Calculated formation energy, elastic constant C11 and longitudinal speed of sound of crystals of space group P-3m1

We calculate formation energy, elastic constant C11 and longitudinal speed of sound for 12 crystals of space group P-3m1 with MACE-MPA-0, using MACE, and list them below.

```
crystal,formation energy (eV/atom),C11 (GPa),longitudinal speed of sound (km/s)
CrMo2N3,-0.42,635.6,9.0
Hf4Ru2BN,-0.67,199.9,4.1
SnPb2Se3,-0.53,71.8,3.2
GaCu2BiO4,-1.09,111.9,4.4
Sr3Ti2SnO9,-2.98,288.6,7.3
GaAg2BiO4,-1.01,109.5,4.1
Ba2SrZr3O9,-3.37,261.8,6.8
GaInCu2O4,-1.33,176.9,5.6
Co2Cu,0.07,323.9,5.7
ZrNb2CN2,-1.09,401.9,7.4
VMnP2,-0.66,203.9,7.2
TiTa2SiC2,-0.59,318.9,5.2
```

Crystals with a higher elastic constant C11 tend to have a higher longitudinal speed of sound as well. Not every pair follows the rule. The elastic constant C11 of TiTa2SiC2 is higher than that of VMnP2, 318.9 GPa against 203.9 GPa, yet its longitudinal speed of sound, 5.2 km/s, is lower than that of VMnP2, 7.2 km/s.

The 3 crystals that contain nitrogen have a mean elastic constant C11 of 412.5 GPa, the rest 207.5 GPa. The elastic constant C11 is highest for CrMo2N3, at 635.6 GPa, and lowest for SnPb2Se3, at 71.8 GPa.